**Electron affinity, ionisation energy and minimum direct gap for a set of films that contain lithium**

This table gives the electron affinity, ionisation energy and minimum direct gap for 8 films that contain lithium. The values come from calculations with PBE+D3(BJ), done in GPAW. These calculations start from structures relaxed with PBEsol.

```
crystal          crystal structure                     film  electron affinity (eV)  ionisation energy (eV)  minimum direct gap (eV)
LiF(001)                 rock salt                    4.0 Å                     0.9                    7.65                    6.869
Li2HCl(10-10)                 R-3m                    5.8 Å                     1.3                    5.36                    4.085
Na4Li2S3(111)                    –  11 Å, Li at the surface                     2.4                    5.15                    2.790
Li3AlGa2O6(010)               C2/m                   13.0 Å                     2.9                    5.68                    2.784
LiSbTe2(11-20)                R-3m                    8.5 Å                     3.8                    4.49                    1.026
LiSbS2(001)                   C2/c                    8.2 Å                     3.9                    4.33                    0.449
LiInTe2(11-20)                P3m1                    9.0 Å                     4.4                    5.52                    1.135
LiGaS2(10-10)                P-3m1                   12.2 Å                     4.7                    6.23                    1.673
```

The table shows an inverse link. A larger electron affinity mostly comes with a smaller minimum direct gap. Compare LiGaS2(10-10) with LiSbTe2(11-20). The electron affinity is larger for LiGaS2(10-10) (4.7 eV) than for LiSbTe2(11-20) (3.8 eV). Still, the minimum direct gap of LiGaS2(10-10) is larger, at 1.673 eV against 1.026 eV. Of all crystals in the table, LiF(001) has the largest minimum direct gap, at 6.869 eV. The smallest minimum direct gap belongs to LiSbS2(001), at 0.449 eV.